Crystals that contain aluminium: calculated band gaps

Listed below are 11 crystals that contain aluminium together with their band gaps. These values were obtained from calculations with r2SCAN performed in the unnamed plane-wave code. Before these calculations, the structures were relaxed with PBEsol. The mean atomic mass given in the table was not a result of the calculations but followed directly from the chemical formula.

| crystal | structure | band gap (eV) | mean atomic mass (u) |
|---|---|---|---|
| NbAlO4 | P-4m2 | 2.663 | 31 |
| Al2Co3Ag3 | Fmmm | 0.000 | 69 |
| Nb2AlN3 | C2/m | 0.000 | 42 |
| Zn3AlAg3Sn | Pm | 0.000 | 83 |
| TiAl2Ru3 | P-3m1 | 0.000 | 68 |
| ScAl3Ga2N6 | Cm | 3.615 | 29 |
| ScAl2GaO6 | Cm | 4.644 | 26 |
| LiAlO2 | R-3m | 7.375 | 16 |
| AlFeBi2O6 | Fm-3m | 0.186 | 60 |
| Al2GaBSb2As2 | Cm | 0.474 | 66 |
| Al5Cu4Ag | Cm | 0.000 | 50 |

Separating the 4 crystals that contain oxygen from the others gave a mean band gap of 3.717 eV for the former and 0.584 eV for the latter. On the whole, the band gap decreased as the mean atomic mass increased, so that crystals with a higher mean atomic mass mostly had a smaller band gap. An exception to this tendency was Al2GaBSb2As2: its mean atomic mass was higher than that of Nb2AlN3 (66 u against 42 u), yet its band gap was larger (0.474 eV against 0.000 eV). Calculations of this kind did not establish whether all of these crystals could be made, and some of them existed only on paper.